### Carbon interstitials: density of states near the Fermi level, defect formation energy and maximum shift of a host atom

Here you will find 13 carbon interstitials, each with its density of states near the Fermi level, defect formation energy and maximum shift of a host atom. None of these values are measured. They come from PBE calculations run in Quantum ESPRESSO 7.5.

| crystal | crystal structure | defect | DOS within 0.4 eV of the Fermi level (states/eV per atom) | defect formation energy (eV) | max. shift of a host atom (Å) |
|---|---|---|---|---|---|
| Co3W | Cu3Au type | C interstitial, cell of 33 atoms | 0.8 | 0.728 | 0.066 |
| MnNi3 | Cu3Au type | C interstitial, cell of 33 atoms | 0.9 | 0.278 | 0.074 |
| Ru | fcc | C interstitial, cell of 28 atoms | 1.0 | 0.310 | 0.101 |
| Ti2AlN | P6_3/mmc | C interstitial, cell of 33 atoms | 0.5 | 1.501 | 0.179 |
| Zr | P6/mmm | C interstitial, cell of 37 atoms | 1.0 | -1.579 | 0.187 |
| MoGe2 | I4/mmm | C interstitial, cell of 28 atoms | 0.3 | 3.446 | 0.237 |
| CaAl2 | cubic Laves | C interstitial, cell of 25 atoms | 0.4 | 1.572 | 0.349 |
| LaSe | rock salt | C interstitial, cell of 33 atoms | 0.5 | 1.854 | 0.354 |
| RuO2 | P4_2/mnm | C interstitial, cell of 25 atoms | 0.5 | 3.250 | 0.422 |
| YB2 | P6/mmm | C interstitial, −1% biaxial strain in the (0001) plane, cell of 37 atoms | 0.3 | 0.965 | 0.464 |
| Ti3NbN4 | P4/mmm | C interstitial, cell of 33 atoms | 0.4 | 5.141 | 0.978 |
| TiN | rock salt | C interstitial, cell of 33 atoms | 0.4 | 5.546 | 1.266 |
| ZrHf3N4 | I4/mmm | C interstitial, cell of 33 atoms | 0.3 | 4.259 | 1.429 |

The C interstitial in ZrHf3N4 has the largest maximum shift of a host atom in the table, at 1.429 Å. The smallest maximum shift of a host atom belongs to the C interstitial in Co3W, at 0.066 Å. Across the table, a higher defect formation energy tends to go with a larger maximum shift of a host atom. Compare the C interstitial in MoGe2 with the C interstitial in YB2. Although the C interstitial in MoGe2 has the higher defect formation energy (3.446 eV, against 0.965 eV), its maximum shift of a host atom of 0.237 Å is smaller than the 0.464 Å of the C interstitial in YB2. Each defect is neutral. Its energy is for atoms taken from or returned to the pure elements.